**Crystals of space group I-4m2 and their calculated Poisson's ratio, elastic constant C12 and density of states near the Fermi level**

Listed in this table are 6 crystals of space group I-4m2, together with their Poisson's ratio, elastic constant C12 and density of states near the Fermi level. All values were calculated with PBEsol using VASP 6.6.1.

```
crystal	Poisson's ratio	C12 (GPa)	DOS within 0.2 eV of the Fermi level (states/eV per atom)
Ge5C	0.24	49.69	0.11
NbMnO4	0.35	106.96	0.23
TaVO4	0.36	162.61	0.49
WMoC	0.25	113.55	0.41
VWC	0.26	132.16	0.66
Al2GaAsN2	0.31	90.29	0.15
```

Taken as a whole, the table shows a higher elastic constant C12 for crystals whose density of states near the Fermi level is higher. An exception is found in VWC and TaVO4. The density of states near the Fermi level of VWC is higher (0.66 states/eV per atom against 0.49 states/eV per atom), but its elastic constant C12, at 132.16 GPa, is lower than that of TaVO4, at 162.61 GPa. Of the crystals in the table, VWC has the highest density of states near the Fermi level, at 0.66 states/eV per atom, and Ge5C the lowest, at 0.11 states/eV per atom.